## Calculated elastic constant C44 and formation energy for crystals that contain sodium

For 8 crystals that contain sodium, the elastic constant C44 and formation energy were calculated with PBEsol using VASP, and the results are collected in the table below.

| crystal | C44 (GPa) | formation energy (eV/atom) |
|---|---|---|
| NaNdMgHg (F-43m) | 22.66 | −0.127 |
| NaTiAs (P4/nmm) | 19.86 | −0.579 |
| NaLiCu2Se2 (P4mm) | 17.01 | −0.621 |
| Rb4KNaAu2O2 (P4/mmm) | 9.51 | −0.670 |
| Na2Te (antifluorite) | 12.24 | −0.897 |
| NaTaN2 (R-3m) | 54.25 | −1.024 |
| Na3CaYSe4 (P-43m) | 9.07 | −1.227 |
| Na2ScH4ClO4 (P4/nmm) | 20.31 | −1.771 |

In this table the elastic constant C44 and the formation energy vary without any obvious connection to one another. The formation energy ranges from −1.771 eV/atom for Na2ScH4ClO4 up to −0.127 eV/atom for NaNdMgHg.